For this table I ran VASP 6.6.1 with mBJ on 11 crystals that contain copper and took their band gaps from the output. All structures had been relaxed with r2SCAN first, and I used them as they were. The mean atomic mass is not something I calculated. It follows directly from the formula.

```
crystal              mean atomic mass (u)  band gap (eV)
TlCuSe2 (I-42d)                       106           0.00
Cu2HgSnTe4 (Fmm2)                     120           0.00
GaInCu2O4 (C2/m)                       47           0.89
Cu3N (ReO3 type)                       51           0.29
KNb2CuO6 (R32)                         38           0.00
Cu5Cl4F (I4/mmm)                       48           0.98
CdCu2SnTe4 (I-42m)                    109           0.31
Lu4Cu4Se7S (Imm2)                      96           1.87
Cu2HgSiS4 (Pmn2_1)                     61           0.93
CuAgS (Cmcm)                           68           0.55
Al3CuAs2Se2 (P-4m2)                    57           1.58
```

I can't find any clear relation between band gap and mean atomic mass in this table. If I take only the 3 crystals that contain selenium, the band gap averages 1.15 eV. The others average 0.49 eV.